Below are 16 films that contain zinc, each with its ionisation energy, band gap and electron affinity as calculated with HSE06 in VASP. All calculations use structures relaxed beforehand with r2SCAN.

\begin{tabular}{lrrrrr}
\hline
crystal & crystal structure & film & ionisation energy (eV) & band gap (eV) & electron affinity (eV) \\
\hline
Mg5ZnO6(010) & Cmmm & 19.0 Å & 5.48 & 3.96 & 1.514 \\
Zn2BeSe2S(11-20) & P3m1 & 3.8 Å & 6.82 & 4.18 & 2.642 \\
Zn4SeS3(11-20) & P3m1 & 3.8 Å & 6.91 & 4.17 & 2.736 \\
Zn2TeSe(11-20) & R3m & 4.1 Å & 6.16 & 3.34 & 2.818 \\
ZnSiO3(11-20) & R3m & 6.3 Å & 7.44 & 4.56 & 2.882 \\
MgZnO2(11-20) & R3m & 6.5 Å & 6.67 & 3.67 & 3.002 \\
MgZn2CdS4(010) & Cm & 5.9 Å & 6.82 & 3.66 & 3.163 \\
Zn5TeS4(100) & I-4m2 & 5.9 Å & 5.56 & 2.29 & 3.274 \\
ZnHgTeSe(11-20) & R3m & 4.3 Å & 5.96 & 2.59 & 3.378 \\
ZnHgSe2(11-20) & R3m & 4.1 Å & 6.19 & 2.54 & 3.656 \\
ZnHg2Te3(010) & Imm2 & 6.9 Å & 5.47 & 1.71 & 3.757 \\
ZnCdO2(010) & Cm & 6.8 Å & 6.79 & 2.28 & 4.509 \\
Zn2AgBO4(100) & I-42m & 4.7 Å & 7.17 & 2.55 & 4.620 \\
ZnGeN2(11-20) & R3m & 8.0 Å & 6.11 & 1.42 & 4.690 \\
ZnSnAs2(110) & I-42d & 6.2 Å & 5.29 & 0.60 & 4.692 \\
La2ZnNiO6(11-20) & R-3 & 11.0 Å & 7.14 & 1.83 & 5.312 \\
\hline
\end{tabular}

Where the band gap is larger, the electron affinity is mostly smaller. The tendency does not hold between ZnSiO3(11-20) and Mg5ZnO6(010): the band gap is 4.56 eV for ZnSiO3(11-20) and 3.96 eV for Mg5ZnO6(010), but the electron affinity is 2.882 eV for ZnSiO3(11-20) and 1.514 eV for Mg5ZnO6(010), so ZnSiO3(11-20) has the larger electron affinity. Another exception involves MgZnO2(11-20) and Zn2TeSe(11-20). The band gap of MgZnO2(11-20) is larger than that of Zn2TeSe(11-20), at 3.67 eV versus 3.34 eV, but its electron affinity of 3.002 eV is larger than the 2.818 eV of Zn2TeSe(11-20).